Each row of the table is one of 7 iron-doped crystals. The columns hold change in volume per atom and distance to the site's neighbours, and these were computed in VASP 6.6.1 with PBEsol.

| crystal | crystal structure | defect | change in volume (%) | mean distance to neighbours (Å) |
|---|---|---|---|---|
| TiTeO | P3m1 | Fe-doped, cell of 27 atoms | 0.56 | 2.2617 |
| Mn2Co21B6 | Fm-3m | Fe-doped, cell of 29 atoms | 0.40 | 2.4699 |
| MgZn3O4 | P3m1 | Fe-doped, cell of 32 atoms | 0.36 | 1.9580 |
| MgZn7O8 | P3m1 | Fe-doped, cell of 48 atoms | 0.21 | 1.9619 |
| GaN | zinc blende | Fe-doped, cell of 32 atoms | 0.09 | 1.9554 |
| MnCoTe | half-Heusler | Fe-doped, cell of 24 atoms | −0.17 | 2.4953 |
| BaAg2SnS4 | I222 | Fe-doped, cell of 32 atoms | −3.26 | 2.2588 |

Knowing the distance to the site's neighbours of a crystal here tells us little about its change in volume per atom. The two are not clearly related. The distance to the site's neighbours alone does not fix the change in volume per atom. Fe-doped TiTeO and Fe-doped BaAg2SnS4 have a similar distance to the site's neighbours, 2.2617 Å and 2.2588 Å, and still a clearly different change in volume per atom, 0.56 % and −3.26 %. Fe-doped TiTeO has the largest change in volume per atom in the table, 0.56 %. At the other end, Fe-doped BaAg2SnS4 has the smallest change in volume per atom, −3.26 %.